The table lists the net spin moments per atom of 13 crystals of space group P2/c, calculated with PBEsol in VASP. The mean atomic mass column is taken from the formulas rather than computed.

| crystal | net moment per atom (μB) | mean atomic mass (u) |
|---|---|---|
| NaMnO2 | 0.00 | 27.5 |
| MnCrB2 | 0.18 | 32.1 |
| FeNiB2 | 0.08 | 34.0 |
| NbFeO4 | 0.83 | 35.5 |
| MnWO4 | 0.83 | 50.5 |
| FeWO4 | 0.67 | 50.6 |
| CuWO4 | 0.16 | 51.9 |
| FeCo | 2.12 | 57.4 |
| Fe3Co3Ni2 | 1.70 | 57.7 |
| NdTaO4 | 0.50 | 64.9 |
| GdTaO4 | 1.17 | 67.0 |
| Co8PdRu | 1.31 | 67.9 |
| Co4PdPt2Ir | 1.06 | 115.6 |

Of all entries, FeCo has the largest net spin moment per atom, at 2.12 μB, and NaMnO2 the smallest, at 0.00 μB. Looking across the table, mean atomic mass and net spin moment per atom mostly move together, a higher mean atomic mass usually meaning a larger net spin moment per atom.

Co4PdPt2Ir runs against this trend: its mean atomic mass is higher than that of FeCo (115.6 u against 57.4 u), yet its net spin moment per atom, at 1.06 μB, is smaller than the 2.12 μB of FeCo. Likewise, the net spin moment per atom of CuWO4 is smaller than that of NbFeO4 (0.16 μB against 0.83 μB), even though CuWO4 has the higher mean atomic mass, 51.9 u compared with 35.5 u. Mean net spin moment per atom: 1.55 μB for the 4 crystals that contain cobalt, 0.49 μB for the others.